**Worked example: formation energy, band gap and mean nearest-neighbour distance of crystals that contain strontium**

Here we look at 11 crystals that contain strontium. Their formation energy, band gap and mean nearest-neighbour distance were calculated with PBE, using SIESTA 5.4.2, and are collected in the table. The mean atomic mass is taken from the formula, not computed in the calculations.

```
crystal              mean atomic mass (u)  formation energy (eV/atom)  band gap (eV)  mean nearest-neighbour distance (Å)
Sr2TiMoO6 (I4/m)                    41.51                     -2.8736          0.000                                 2.15
SrLaAlO4 (I4mm)                     45.36                     -3.2114          3.131                                 2.10
Sr2HfTiO6 (P4/mbm)                  49.76                     -3.3460          1.914                                 2.14
BaSr2Ru3O9 (Cmmm)                   50.65                     -1.8824          0.000                                 2.15
Sr3Zr2HfO9 (P4/mmm)                 51.19                     -3.3759          3.276                                 2.25
Sr2ZrHfO6 (Pmna)                    54.09                     -3.4478          3.563                                 2.19
Sr2BIN2 (R-3m)                      56.83                     -1.5139          2.475                                 2.12
K2Sr8Si3S5 (Fmm2)                   56.87                     -1.1344          0.000                                 2.88
SrSi (Cmcm)                         57.85                     -0.5626          0.000                                 2.89
SrNi2Ge2 (I4/mmm)                   70.05                     -0.5099          0.000                                 2.58
BaSrSb6 (P4/mmm)                   119.44                     -0.4816          0.000                                 3.48
```

In this set, no crystal has a mean nearest-neighbour distance above that of BaSrSb6 (3.48 Å), and none has one below that of SrLaAlO4 (2.10 Å). On the whole, a larger mean nearest-neighbour distance goes with a higher mean atomic mass in this table. Check Sr2TiMoO6 and Sr2BIN2 for yourself. Sr2TiMoO6 has the larger mean nearest-neighbour distance (2.15 Å, against 2.12 Å for Sr2BIN2), yet its mean atomic mass (41.51 u) is lower than that of Sr2BIN2 (56.83 u).